Here we have 8 sheets that contain sulfur, and for each one the table lists the interlayer binding energy and ionisation energy, all calculated with PBE+D3(BJ) in GPAW.

| crystal | form | binding energy of the two layers (J/m²) | ionisation energy (eV) |
|---|---|---|---|
| InS | turned 180°, S over S | 0.180 | 6.202 |
| SnS2 | parallel, S over S | 0.187 | 6.739 |
| HfS2 | parallel, S over S | 0.259 | 6.337 |
| GaS | turned 180°, S over Ga | 0.278 | 6.000 |
| GaInSeS | turned 180°, Se over Ga | 0.286 | 5.878 |
| ZrS2 | parallel, S over Zr | 0.342 | 6.375 |
| PtS2 | parallel, S over Pt | 0.412 | 5.871 |
| MoS2 | turned 180°, S over Mo | 0.502 | 5.437 |

As a rough rule in this table, a higher interlayer binding energy goes along with a lower ionisation energy, with some exceptions. Not every pair fits. With 0.342 J/m², ZrS2 has a higher interlayer binding energy than InS (0.180 J/m²), and still its ionisation energy of 6.375 eV is higher than that of InS, 6.202 eV.